**Table: mean nearest-neighbour distance, Fermi velocity and density, crystals with the rock-salt structure**

For each of 10 crystals with the rock-salt structure, the mean nearest-neighbour distance, Fermi velocity and density were calculated with PBEsol, using the unnamed code, and are entered in the table.

```
crystal  mean nearest-neighbour distance (Å)  mean Fermi velocity (×10⁵ m/s)  density (g/cm³)
TiN                                     2.10                            7.30              5.5
TaN                                     2.19                            9.73             15.5
NiSi                                    2.34                            8.11              5.6
MnS                                     2.48                            5.79              4.7
TaP                                     2.51                            7.34             11.2
ThN                                     2.56                            7.21             12.1
TaAs                                    2.60                            6.27             12.1
ZnSe                                    2.64                            4.91              6.6
CeS                                     2.80                            1.08              6.5
LaS                                     2.90                            7.04              5.8
```

In crystals whose Fermi velocity is higher, the mean nearest-neighbour distance is mostly smaller. Against the trend, NiSi has a mean nearest-neighbour distance of 2.34 Å, larger than the 2.10 Å of TiN, even though its Fermi velocity of 8.11 ×10⁵ m/s is higher than the 7.30 ×10⁵ m/s of TiN. For TiN and ThN the Fermi velocity is almost equal (7.30 ×10⁵ m/s, 7.21 ×10⁵ m/s), while the mean nearest-neighbour distance is 2.10 Å for the first and 2.56 Å for the second.